# Calculated band gap and transverse speed of sound of crystals of space group P-43m

This table contains the band gap and transverse speed of sound of 9 crystals of space group P-43m. All values were obtained from calculations with AM05 in VASP 6.6.1.

| crystal | band gap (eV) | transverse speed of sound (km/s) |
|---|---|---|
| In4Sb3P | 0.00 | 2.058 |
| CdHg3Te4 | 0.00 | 1.413 |
| Be4Te3O | 0.00 | 3.005 |
| SiGe7 | 0.18 | 3.176 |
| Si7Ge | 0.31 | 4.707 |
| Si3Ge5 | 0.31 | 3.588 |
| B4Sb3As | 0.76 | 3.958 |
| B4SbAs3 | 0.94 | 4.539 |
| Be4SO3 | 2.46 | 6.345 |

A tendency can be observed for the transverse speed of sound to be higher in crystals whose band gap is larger, though not without exceptions. Compared with Si7Ge, B4Sb3As has the larger band gap (0.76 eV against 0.31 eV) and nevertheless the lower transverse speed of sound (3.958 km/s against 4.707 km/s), contrary to the tendency.